Calculated outward shift of the neighbours and maximum shift of a host atom for 16 point defects in crystals that contain indium are tabulated here. Method: CHGNet 0.3.0, program: the chgnet package.

```
crystal      crystal structure                                                     defect  mean outward shift of neighbours (Å)  max. shift of a host atom (Å)
Rb3InS3                   C2/m                               In vacancy, cell of 27 atoms                                 -0.11                           1.17
AlIn2As3                  P3m1       As vacancy (next to 3 Al and 1 In), cell of 23 atoms                                  0.18                           0.49
Al3Ga2InTe6                  –                 Al-on-Ga antisite, sheet, cell of 36 atoms                                  0.05                           0.37
Al3InN4                  P-43m                               Al vacancy, cell of 31 atoms                                  0.33                           0.36
GaIn4As5                   R3m                 As vacancy (site 2 of 5), cell of 29 atoms                                 -0.14                           0.32
In4Sb2AsP                 Pmm2                 Sb vacancy (site 2 of 2), cell of 31 atoms                                 -0.15                           0.26
AlGaIn2O6                   R3                 In vacancy (site 2 of 2), cell of 39 atoms                                  0.12                           0.24
Al5In3N8                    Pm                  N vacancy (site 2 of 8), cell of 31 atoms                                  0.12                           0.24
Al3GaIn2N6                  Cm  N vacancy (next to 2 Al, 1 Ga and 1 In), cell of 35 atoms                                  0.17                           0.23
InAlN2                     R3m                               In vacancy, cell of 27 atoms                                  0.02                           0.21
AlIn3N4                   P3m1                 In vacancy (site 3 of 3), cell of 31 atoms                                  0.06                           0.17
Sc2Al2InN5                 R3m          Sc-on-Al antisite (site 2 of 2), cell of 40 atoms                                  0.08                           0.10
Y2Sc2InN5                  R3m           Sc-on-Y antisite (site 1 of 2), cell of 30 atoms                                 -0.09                           0.10
Ga2InSbP2                I-4m2                               Sb vacancy, cell of 29 atoms                                 -0.01                           0.09
InCuO2                P6_3/mmc                               Cu vacancy, cell of 31 atoms                                  0.08                           0.08
YSc2InN4                  P2/m          In-on-Sc antisite (site 2 of 2), cell of 32 atoms                                  0.05                           0.06
```

Across these entries the maximum shift of a host atom and the outward shift of the neighbours vary without a clear pattern between them. The maximum shift of a host atom ranges from 0.06 Å for the In-on-Sc antisite in YSc2InN4 to 1.17 Å for the In vacancy in Rb3InS3. The 3 crystals that contain scandium have a mean maximum shift of a host atom of 0.09 Å. The others average 0.33 Å.